**Table of density, mean nearest-neighbour distance and formation energy for crystals of four elements**

The table lists the density, mean nearest-neighbour distance and formation energy of 8 crystals of four elements, calculated with PET-MAD-S 1.6 in UPET. The calculations do not produce the mean atomic mass. The formula determines it.

```
crystal	density (g/cm³)	mean atomic mass (u)	mean nearest-neighbour distance (Å)	formation energy (eV/atom)
RbNaBeF4 (P6_3)	2.84	27.64	1.8283	-3.27
Al2GaInSe6 (P-3m1)	4.85	71.23	2.5285	-0.66
BaSrLi2F6 (P4/mmm)	4.93	35.28	2.0930	-3.82
Cs2AuSbI6 (P4/mmm)	5.17	134.59	3.1868	-1.01
SnSb2Te2S2 (I-4m2)	5.69	97.36	2.8558	-0.06
Sn8Te4Se3S (C2/m)	6.07	108.07	3.0395	-0.34
Cd2SnTeSe2 (Imm2)	6.69	104.85	2.9045	-0.49
Ta2NbW3C5 (P1)	14.20	96.94	2.1698	-0.31
```

The formation energy ranges from -3.82 eV/atom for BaSrLi2F6 up to -0.06 eV/atom for SnSb2Te2S2. Crystals with a higher density mostly have a higher formation energy as well.

Cd2SnTeSe2 and SnSb2Te2S2 go the other way. Cd2SnTeSe2 has the higher density, 6.69 g/cm³ against 5.69 g/cm³, and still its formation energy is lower, -0.49 eV/atom against -0.06 eV/atom. With a density of 4.85 g/cm³ for Al2GaInSe6 and 4.93 g/cm³ for BaSrLi2F6, the two match closely, yet their formation energies differ clearly: -0.66 eV/atom against -3.82 eV/atom. Splitting the table, the 3 crystals that contain tin give a mean formation energy of -0.30 eV/atom, the remaining ones -1.81 eV/atom.